# Crystals of two elements compared by band gap, density and volume per atom

Here we collect 13 crystals of two elements and list their band gap, density and volume per atom. All values were calculated with r2SCAN, using the unnamed code.

| crystal | band gap (eV) | density (g/cm³) | volume per atom (Å³) |
|---|---|---|---|
| SiSe2 (Ibam) | 2.3 | 3.4 | 30.6 |
| YSn3 (Cu3Au type) | 0.0 | 7.1 | 25.9 |
| Pb2B (P6_3/mmc) | 0.0 | 9.4 | 24.9 |
| GeBr (CsCl type) | 0.0 | 5.4 | 23.4 |
| BeBr2 (Fm-3m) | 0.8 | 4.1 | 22.6 |
| Si2S (P6_3/mmc) | 0.0 | 3.1 | 15.9 |
| FeS2 (Pa-3) | 0.9 | 5.0 | 13.2 |
| SnO2 (Cmm2) | 1.8 | 6.9 | 12.1 |
| TiCo3 (Cu3Au type) | 0.0 | 8.1 | 11.5 |
| H3F2 (P1) | 9.4 | 1.2 | 11.5 |
| MgF2 (rutile) | 8.1 | 3.2 | 10.9 |
| TiO (P-62m) | 0.0 | 5.0 | 10.6 |
| B3H5 (Cmc2_1) | 4.2 | 0.8 | 9.6 |

In most cases, going to a crystal with a larger band gap brings a lower density. SnO2 and Si2S run against this: SnO2 has the larger band gap (1.8 eV against 0.0 eV), yet its density is higher (6.9 g/cm³ against 3.1 g/cm³).